For 6 crystals that contain tellurium, the densities of states near the Fermi level were calculated with revPBE in GPAW. The results are given below. The calculations use geometries relaxed earlier with r2SCAN. The mean atomic mass is computed from the formula and is not an output of the calculations.

```
crystal   structure  mean atomic mass (u)  DOS within 0.2 eV of the Fermi level (states/eV per atom)
Y2PTe2S       P-3m1                    83                                                      1.071
Y2AsTe2S      P-3m1                    90                                                      0.845
Y2NbTe2S      P-3m1                    93                                                      0.780
Y2SbTe2S      P-3m1                    98                                                      0.544
Zn3SnTe4     P4/mmm                   103                                                      0.303
Cd3SnTe4     P4/mmm                   121                                                      0.256
```

The ranking by density of states near the Fermi level is the exact reverse of the ranking by mean atomic mass for every crystal in the table. For Y2PTe2S 1.071 states/eV per atom, Y2AsTe2S 0.845 states/eV per atom, Y2SbTe2S 0.544 states/eV per atom, where only one element changes down a group, each step gives a smaller value of density of states near the Fermi level. Across the table, Y2PTe2S is at the top end of the density of states near the Fermi level range with 1.071 states/eV per atom, and Cd3SnTe4 is at the bottom end with 0.256 states/eV per atom.

These calculations do not establish that every crystal listed can be made. Some are known only on paper.